This table gives calculated values of formation energy, minimum optical phonon frequency and maximum zone-centre phonon frequency without LO shift for 7 crystals of space group I-4m2. The calculations were done with LDA in CP2K.

<table>
<tr><th>crystal</th><th>formation energy (eV/atom)</th><th>min. optical phonon at Γ (cm⁻¹)</th><th>max. phonon at Γ, no LO shift (cm⁻¹)</th></tr>
<tr><td>SnBiSbS4</td><td>−0.289</td><td>−163.08</td><td>226.57</td></tr>
<tr><td>GeSb2S4</td><td>−0.229</td><td>−158.82</td><td>225.25</td></tr>
<tr><td>GeBiSbSe4</td><td>−0.132</td><td>−125.65</td><td>135.96</td></tr>
<tr><td>SnBiSbSe4</td><td>−0.187</td><td>−105.28</td><td>138.47</td></tr>
<tr><td>In2CuPSe2</td><td>−0.349</td><td>48.96</td><td>320.10</td></tr>
<tr><td>Ga2CuPSe2</td><td>−0.447</td><td>61.91</td><td>362.83</td></tr>
<tr><td>Al2CuPSe2</td><td>−0.630</td><td>66.44</td><td>439.93</td></tr>
</table>

The formation energy ranges from −0.630 eV/atom for Al2CuPSe2 up to −0.132 eV/atom for GeBiSbSe4. Without a single exception, ranking the crystals by formation energy turns the ranking by maximum zone-centre phonon frequency without LO shift upside down. Only one element differs along the series Al2CuPSe2 −0.630 eV/atom, Ga2CuPSe2 −0.447 eV/atom, In2CuPSe2 −0.349 eV/atom, each time taking the next element down the same group, and each step brings a rise in the formation energy. Averaged over the 4 crystals that contain antimony, the formation energy is −0.209 eV/atom, compared with −0.475 eV/atom for the remaining crystals. A word on reading the table: phonon frequencies listed as negative are really imaginary frequencies. Whenever one appears, the structure is not stable in this form.